CP2K 2026.2 calculations at the PBE level gave the maximum atomic spin moment and density of states near the Fermi level of the 7 films that contain molybdenum listed here. Structure relaxation was done separately, with PBEsol.

```
crystal,crystal structure,film,max. spin moment of an atom (μB),DOS within 0.2 eV of the Fermi level (states/eV per atom)
VWMo3C5(010),–,"14 Å, V at the surface",0.00,0.5
TaFe2MoSi4(001),–,"9 Å, Ta at the surface",1.24,0.6
NbWMo3C5(010),–,"14 Å, Nb at the surface",0.00,0.4
CoPt2Mo(110),–,"8 Å, Mo at the surface",0.01,1.2
TaWMo3C5(010),–,"14 Å, Ta at the surface",0.00,0.5
FeMo(010),Cmme,4.2 Å,2.60,1.1
Fe3Ni2Mo3(111),–,"8 Å, Mo at the surface",1.78,1.2
```

As a rule, a higher density of states near the Fermi level goes with a larger maximum atomic spin moment in this table. CoPt2Mo(110) runs against this: its density of states near the Fermi level is higher than that of FeMo(010) (1.2 states/eV per atom against 1.1 states/eV per atom), but its maximum atomic spin moment is smaller (0.01 μB against 2.60 μB). Mean maximum atomic spin moment: 1.87 μB for the 3 crystals that contain iron, 0.00 μB for the rest.